### Results: defect formation energy, outward shift of the neighbours and maximum shift of a host atom of point defects in crystals that contain zinc

The table below lists the defect formation energy, outward shift of the neighbours and maximum shift of a host atom of 17 point defects in crystals that contain zinc, all calculated with SevenNet-l3i5 in SevenNet 0.13.0.

| crystal | crystal structure | defect | defect formation energy (eV) | mean outward shift of neighbours (Å) | max. shift of a host atom (Å) |
|---|---|---|---|---|---|
| MgZn5O6 | P3m1 | Mg-on-Zn antisite (site 5 of 5), cell of 36 atoms | -2.4 | 0.0 | 0.02 |
| Zn2NiCu | Pmmm | Cu-on-Ni antisite, cell of 32 atoms | 0.3 | 0.0 | 0.03 |
| Mg7Zn | P-6m2 | Mg vacancy (site 3 of 3), cell of 71 atoms | 0.6 | 0.0 | 0.04 |
| ZnAlGaO4 | R3m | Ga-on-Al antisite, cell of 28 atoms | 2.4 | 0.1 | 0.07 |
| ZnRh2O4 | spinel | Rh-on-Zn antisite, cell of 56 atoms | 3.3 | 0.1 | 0.07 |
| Zn2GeSnO6 | R3 | Sn-on-Zn antisite (site 2 of 2), cell of 40 atoms | 1.8 | 0.1 | 0.13 |
| Zn3Te2Se | Cmc2_1 | Te-on-Se antisite, cell of 24 atoms | 0.5 | 0.1 | 0.14 |
| MgZnCdO3 | P-3m1 | Mg vacancy, cell of 47 atoms | 6.8 | 0.1 | 0.16 |
| Mg4Zn3O7 | Cm | Zn vacancy (site 3 of 3), cell of 27 atoms | 4.2 | 0.1 | 0.17 |
| Mg2Zn3SeS4 | R3m | Mg vacancy (next to 3 S and 1 Se), cell of 29 atoms | 5.1 | -0.2 | 0.18 |
| Ca2ZnN2 | I4/mmm | N vacancy, cell of 24 atoms | 1.1 | 0.1 | 0.25 |
| Mg5ZnO6 | Amm2 | Mg vacancy (site 2 of 5), cell of 47 atoms | 7.4 | 0.2 | 0.25 |
| Mg2ZnCdO4 | P3m1 | Zn vacancy, cell of 31 atoms | 5.4 | 0.2 | 0.28 |
| MgZn4O5 | R3m | Zn vacancy (site 2 of 4), cell of 29 atoms | 5.2 | 0.3 | 0.29 |
| Zn2Cd4PdPt | Pmm2 | Cd vacancy (site 1 of 4), cell of 31 atoms | 0.7 | -0.1 | 0.33 |
| ZnGaAgSe3 | Cm | Se-on-Ag antisite, cell of 36 atoms | 1.1 | 0.1 | 0.33 |
| ZnN6 | C2 | N vacancy (site 8 of 8), cell of 41 atoms | -0.9 | -0.5 | 1.17 |

On the whole, crystals with a larger outward shift of the neighbours also have a higher defect formation energy, though the trend is not strict. One exception is the Te-on-Se antisite in Zn3Te2Se against the Mg vacancy in Mg2Zn3SeS4: the Te-on-Se antisite in Zn3Te2Se has the larger outward shift of the neighbours (0.1 Å against -0.2 Å), yet its defect formation energy is lower, at 0.5 eV compared with 5.1 eV. All defects are taken as neutral, with energies referred to the pure elements for any atoms added or removed.